# Densities of crystals of two elements

Calculated values of the densities are reported for 9 crystals of two elements. The unnamed code was used throughout, with PBE+D4 as the method. The mean atomic mass was obtained from the formula and not from the calculations.

```
crystal	structure	density (g/cm³)	mean atomic mass (u)
NbRu3	Cu3Au type	11.3	99.03
TaSi2	P6_222	9.2	79.04
CoO	R-3m	6.7	37.47
TiTe2	CdI2 type	6.5	101.02
SnO	P4/nmm	6.4	67.35
Cu2O	Pn-3m	6.2	47.70
BaF2	fluorite	4.9	58.44
CaF2	fluorite	3.1	26.02
SiO2	I4_122	2.2	20.03
```

In most cases, the mean atomic mass is higher where the density is higher. Contrary to this tendency, TaSi2 has a higher density than TiTe2 (9.2 g/cm³ against 6.5 g/cm³), while its mean atomic mass is lower (79.04 u against 101.02 u).

The smaller density of TiTe2 relative to TaSi2 is caused by the volume per atom alone: 25.75 Å³ for TiTe2 against 14.32 Å³ for TaSi2. This more than offsets the heavier atoms of TiTe2, given that the density is obtained by dividing the mean atomic mass by the volume per atom. The trend is not followed by CoO and SnO either. With 6.7 g/cm³, CoO has the higher density of the two (compared with 6.4 g/cm³ for SnO), but its mean atomic mass of 37.47 u is lower than that of SnO, 67.35 u. Despite its heavier atoms, SnO is less dense than CoO because its atoms take up more room, with a volume per atom of 17.44 Å³ against 9.32 Å³. As the density is the mean atomic mass divided by the volume per atom, this fully accounts for the result. The density of TiTe2 and SnO is almost the same (6.5 g/cm³ and 6.4 g/cm³), but their mean atomic mass differs clearly (101.02 u and 67.35 u). Of all entries, NbRu3 shows the highest density (11.3 g/cm³) and SiO2 the lowest (2.2 g/cm³).